I ran PBE calculations in VASP 6.6.1 for 6 crystals of three elements. The table gives their density of states at the Fermi level, longitudinal speed of sound and transverse speed of sound.

| crystal | DOS at the Fermi level (states/eV per atom) | longitudinal speed of sound (km/s) | transverse speed of sound (km/s) |
|---|---|---|---|
| NiCu2Pt (C2/m) | 0.6 | 4.7 | 2.3 |
| AlNiCu (P3m1) | 0.5 | 5.5 | 2.8 |
| BaRuO3 (cubic perovskite) | 0.4 | 6.0 | 3.4 |
| WMoN2 (Pmm2) | 0.5 | 6.6 | 3.3 |
| Ta2NbSi6 (C222) | 0.4 | 6.9 | 4.2 |
| Al2PN (P-4m2) | 0.1 | 8.6 | 4.7 |

Transverse speed of sound and density of states at the Fermi level mostly move in opposite directions. Where the transverse speed of sound is higher, the density of states at the Fermi level is usually lower. The density of states at the Fermi level of NiCu2Pt is the highest here, 0.6 states/eV per atom. The density of states at the Fermi level of Al2PN is the lowest, 0.1 states/eV per atom.